Below are calculated values for 8 crystals of 5 elements. The table gives the formation energy, transverse speed of sound and volume per atom, computed with SevenNet-l3i5 in SevenNet.

| crystal | structure | formation energy (eV/atom) | transverse speed of sound (km/s) | volume per atom (Å³) |
|---|---|---|---|---|
| ZrHfSiGeO8 | I-4 | -2.80 | 3.60 | 10.4 |
| ZrHfCoNi3Si4 | P2 | -0.80 | 2.73 | 13.7 |
| ZrHfNb2VN5 | Imm2 | -1.28 | 2.91 | 11.0 |
| Ba4ZrTiSn2O12 | I4/mmm | -2.68 | 3.77 | 14.4 |
| Ca2Hf4ZnSnO12 | Immm | -2.96 | 3.29 | 12.9 |
| TiV3Co2Pd2Si4 | Pm | -0.62 | 3.04 | 13.3 |
| AlGaIn2Te3Se | Immm | -0.26 | 1.79 | 27.9 |
| Ga4In2Sb3As2P | Pm | -0.21 | 2.05 | 28.1 |

The transverse speed of sound ranges from 1.79 km/s for AlGaIn2Te3Se to 3.77 km/s for Ba4ZrTiSn2O12. In general, a higher transverse speed of sound goes with a lower formation energy. Compare Ba4ZrTiSn2O12 with Ca2Hf4ZnSnO12. The transverse speed of sound is 3.77 km/s for Ba4ZrTiSn2O12 and 3.29 km/s for Ca2Hf4ZnSnO12. The formation energy is -2.68 eV/atom for Ba4ZrTiSn2O12 and -2.96 eV/atom for Ca2Hf4ZnSnO12, so it is higher for the crystal with the higher transverse speed of sound. Of the crystals in the table, 3 contain oxygen. They average 3.55 km/s in transverse speed of sound. The remaining crystals average 2.50 km/s.